The calculations used HSEsol as implemented in the unnamed plane-wave code. They were carried out for 11 crystals that contain tin. The table gives the resulting minimum direct gaps. Structures were not relaxed in this step. They had been relaxed beforehand with PBE. The mean atomic mass was taken from the formula. The calculations do not affect it.

| crystal | mean atomic mass (u) | minimum direct gap (eV) |
|---|---|---|
| RbKSn2O3 (R-3m) | 59 | 1.876 |
| Cs2SnCl6 (Fm-3m) | 66 | 3.906 |
| Li2SnO3 (C2/c) | 30 | 4.127 |
| ZrSn3S8 (R-3m) | 59 | 1.515 |
| HfSn3S8 (R-3m) | 66 | 1.573 |
| Cs2SnI6 (Fm-3m) | 127 | 0.948 |
| SnPb4S5 (I4/mmm) | 111 | 0.413 |
| SnPb3Se2S2 (Pmmm) | 120 | 0.243 |
| SnO2 (rutile) | 50 | 2.270 |
| TiSnPb2O6 (Pmm2) | 68 | 3.010 |
| Sn2Pb4TeSeS4 (Amm2) | 117 | 1.180 |

Where the minimum direct gap is larger, the mean atomic mass is mostly lower. TiSnPb2O6 and ZrSn3S8 go against this tendency. TiSnPb2O6 has the larger minimum direct gap, 3.010 eV against 1.515 eV. Yet its mean atomic mass is higher, 68 u against 59 u. The mean minimum direct gap is 0.985 eV for the 5 crystals that contain sulfur. For the rest it is 2.689 eV.